Listed below are 7 crystals of space group P2/c together with their lattice parameter c and bulk modulus, as calculated in MACE 0.3.16 at the MACE-MPA-0+D3(BJ) level.

| crystal | c (Å) | bulk modulus (GPa) |
|---|---|---|
| YNbO4 | 5.363 | 151.1 |
| YSbO4 | 5.361 | 119.8 |
| Mg2SO4 | 8.079 | 43.9 |
| Hg2TeO4 | 8.455 | 27.4 |
| NbBiO4 | 5.433 | 144.2 |
| MgCdCl4 | 6.456 | 26.5 |
| ZnSnO3 | 5.475 | 131.4 |

The bulk modulus ranges from 26.5 GPa for MgCdCl4 up to 151.1 GPa for YNbO4. There is a tendency, rather than a strict rule, for a larger lattice parameter c to accompany a lower bulk modulus. One case running against this is NbBiO4, whose lattice parameter c (5.433 Å) exceeds that of YSbO4 (5.361 Å) while its bulk modulus (144.2 GPa) is higher than that of YSbO4 (119.8 GPa).